For this report I calculated the maximum zone-centre phonon frequency without LO shift, formation energy, volume per atom and minimum optical phonon frequency of 20 crystals of space group R-3m with PET-OMat-S, using UPET, and the results are collected in the table.

```
crystal       max. phonon at Γ, no LO shift (cm⁻¹)  formation energy (eV/atom)  volume per atom (Å³)  min. optical phonon at Γ (cm⁻¹)
Zr2SiC                                         546                      -0.751                 16.30                              153
FeCu                                           269                       0.162                 11.71                              120
Sc2TeSe                                        238                      -1.366                 23.06                              113
NbAlC2                                         714                      -0.036                 10.67                              110
Li2ScVRh4                                      433                      -0.492                 13.86                               98
GdYSb2                                         160                      -1.167                 30.39                               96
Al4CuRu                                        306                      -0.262                 16.62                               88
Ta7Ni6                                         336                      -0.271                 14.50                               69
Ta4Fe2IrOs                                     171                      -0.273                 15.62                               61
Al4CdPt                                        280                      -0.351                 19.25                               57
LaScAl2N4                                      618                      -1.185                 11.41                               43
Mn2GaAg4Si                                     186                       0.168                 16.39                               42
SnSb2Te2Se2                                    169                      -0.118                 28.99                               36
Ca10As5Br4Cl                                   233                      -1.624                 28.60                               19
MnAl2FePt4                                     265                      -0.615                 14.70                              -27
Zn2TeSe                                        157                      -0.274                 21.72                              -51
Fe6CuSn4                                       246                       0.149                 15.82                              -91
NbCrN2                                         602                      -0.688                  9.84                             -188
ZrSiS4                                         413                      -0.496                 18.10                             -208
SiC5N8                                        1285                       0.949                  6.94                             -701
```

The volume per atom ranges from 6.94 Å³ for SiC5N8 to 30.39 Å³ for GdYSb2. There is a rough trend in the table. The crystals with a higher maximum zone-centre phonon frequency without LO shift usually have a smaller volume per atom. An example that breaks the pattern is Zr2SiC compared with FeCu. Its maximum zone-centre phonon frequency without LO shift (546 cm⁻¹) is higher than that of FeCu (269 cm⁻¹), and still its volume per atom (16.30 Å³) is larger than the 11.71 Å³ of FeCu. The mean volume per atom is 9.40 Å³ among the 3 crystals that contain nitrogen and 18.61 Å³ among those that do not.

Where the table gives a negative phonon frequency, the frequency is really imaginary. I take this to mean that the structure is not stable in this form. Not all of these crystals are necessarily possible to make, and calculations like mine cannot show which are. Some exist only on paper.